Crystals of space group Cmcm that contain boron and their computed maximum atomic spin moment, formation energy and volume per atom

Here we have 9 crystals of space group Cmcm that contain boron. Their maximum atomic spin moment, formation energy and volume per atom were computed with PBE, using VASP 6.6.1. The formula alone gives the mean atomic mass, so that column does not depend on the calculations.

| crystal | mean atomic mass (u) | max. spin moment of an atom (μB) | formation energy (eV/atom) | volume per atom (Å³) |
|---|---|---|---|---|
| Nb3Co4B7 | 42.15 | 0.14 | -0.590 | 9.36 |
| Y3CrB7 | 35.85 | 1.09 | -0.603 | 11.57 |
| Mg2Mn2B | 33.86 | 2.78 | 0.061 | 13.84 |
| V2B2C | 27.10 | 0.00 | -0.295 | 8.20 |
| V3PtB3 | 54.33 | 0.00 | -0.624 | 10.27 |
| Cr3BSb | 57.71 | 1.68 | 0.150 | 13.30 |
| CoWMo2B3 | 66.73 | 0.00 | -0.488 | 10.33 |
| Ta3Ni4B7 | 60.95 | 0.00 | -0.565 | 9.38 |
| Cr2RuB2 | 45.34 | 0.81 | -0.369 | 9.58 |

On the whole, the volume per atom follows the maximum atomic spin moment: a crystal with a larger maximum atomic spin moment usually has a larger volume per atom. The tendency does not hold for Nb3Co4B7 compared with V3PtB3. Although the maximum atomic spin moment of Nb3Co4B7 is larger, at 0.14 μB against 0.00 μB, its volume per atom of 9.36 Å³ is smaller than the 10.27 Å³ of V3PtB3. A further counterexample: Cr2RuB2 has a larger maximum atomic spin moment than CoWMo2B3, 0.81 μB compared with 0.00 μB, and still its volume per atom (9.58 Å³) is smaller than that of CoWMo2B3 (10.33 Å³).